### Data brief on films with (100) faces: mean nearest-neighbour distance and surface energy

For 9 films with (100) faces, I give the mean nearest-neighbour distance and surface energy below. These are calculated values, obtained with rigid-ion Morse as implemented in LAMMPS 22 Jul 2025.

```
crystal	crystal structure	film	mean nearest-neighbour distance (Å)	surface energy (J/m²)
SnO2(100)	rutile	7.3 Å	1.990	2.193
GeSnO4(100)	Cmmm	9.7 Å	1.886	2.154
MgZn4O5(100)	I-4	7.2 Å	1.943	2.021
Ca2SnO4(100)	Pbam	14.3 Å	2.120	1.705
ZnGeO3(100)	Pnma	10.1 Å	1.864	1.682
CaTiO3(100)	Pnma	8.2 Å	1.974	1.672
ZrTiO4(100)	Pmma	5.8 Å	1.923	1.581
MgZn2O3(100)	C2	14.5 Å	1.945	1.286
Sr2TiO4(100)	I4/mmm	7.7 Å	2.108	1.075
```

SnO2(100) has the highest surface energy here (2.193 J/m²), while Sr2TiO4(100) has the lowest (1.075 J/m²). In this table, the surface energy and the mean nearest-neighbour distance show no clear relation. Mean surface energy: 2.017 J/m² for the 3 crystals that contain tin, 1.553 J/m² for all others.